We calculated the density and mean nearest-neighbour distance of 16 crystals of space group C2/m that contain tungsten with PET-OMat-S, using UPET. The results are shown in the table below. Unlike the other columns, the mean atomic mass needs no calculation of this kind. We can work it out from the formula alone.

```
crystal    density (g/cm³)  mean nearest-neighbour distance (Å)  mean atomic mass (u)
TaW6                  18.6                                 2.75                183.43
NbW7                  17.5                                 2.76                172.47
TaW2Mo2               15.0                                 2.74                148.11
TiTa2CrW2             14.0                                 2.69                138.24
Al2W3                 12.8                                 2.70                121.10
TiWSn6                 8.6                                 2.95                118.00
WAs2                  10.6                                 2.57                111.23
Ni4WMo                11.5                                 2.55                 85.76
WMo3N2                11.3                                 2.11                 83.28
TaW2Si6                9.4                                 2.64                 79.68
NbW3Si8                8.6                                 2.64                 72.43
NbW2Si6                8.3                                 2.64                 69.90
Ru2W3Si10              8.5                                 2.53                 68.97
VW2Si6                 8.1                                 2.59                 65.24
NbWSi4                 7.6                                 2.65                 64.85
Ti2VWO8                5.7                                 1.98                 38.21
```

Comparing any two crystals in the table, the one with the higher density will usually have the higher mean atomic mass too. This is a general pattern rather than a rule without exceptions. One exception is given by WMo3N2 and TiWSn6, with values of density of 11.3 g/cm³ and 8.6 g/cm³ and values of mean atomic mass of 83.28 u and 118.00 u. Here the crystal with the higher density, WMo3N2, has the lower mean atomic mass. Density is the mean atomic mass divided by the volume per atom. For TiWSn6 the volume per atom is 22.784 Å³, while for WMo3N2 it is 12.256 Å³. This difference in volume explains why TiWSn6 is less dense than WMo3N2, even with its heavier atoms. Taking the mean density over the 4 crystals that contain tantalum gives 14.2 g/cm³. For the remaining crystals, the mean is 9.9 g/cm³.